# Crystals that contain vanadium: calculated mean nearest-neighbour distance and minimum direct gap

The mean nearest-neighbour distance and minimum direct gap of 7 crystals that contain vanadium are tabulated below. I obtained them from calculations with SCAN, carried out in VASP 6.6.1.

| crystal | structure | mean nearest-neighbour distance (Å) | minimum direct gap (eV) |
|---|---|---|---|
| VGaFe2 | Heusler | 2.44 | 0.60 |
| VAlFe2 | Heusler | 2.44 | 0.62 |
| VAuO3 | R-3 | 1.88 | 0.56 |
| VAgO3 | R-3 | 1.87 | 1.63 |
| VCuO3 | R-3 | 1.83 | 0.74 |
| LiVO3 | R-3 | 1.80 | 2.85 |
| V2MoO8 | Cmm2 | 1.73 | 1.54 |

The minimum direct gap ranges from 0.56 eV for VAuO3 to 2.85 eV for LiVO3. In general, a larger mean nearest-neighbour distance goes with a smaller minimum direct gap in this set, with some exceptions. An example against the trend: VAlFe2 has a larger mean nearest-neighbour distance than VAuO3, 2.44 Å compared with 1.88 Å, and still a larger minimum direct gap, 0.62 eV compared with 0.56 eV. VAuO3 and VAgO3 differ little in mean nearest-neighbour distance (1.88 Å versus 1.87 Å) and clearly in minimum direct gap (0.56 eV versus 1.63 eV).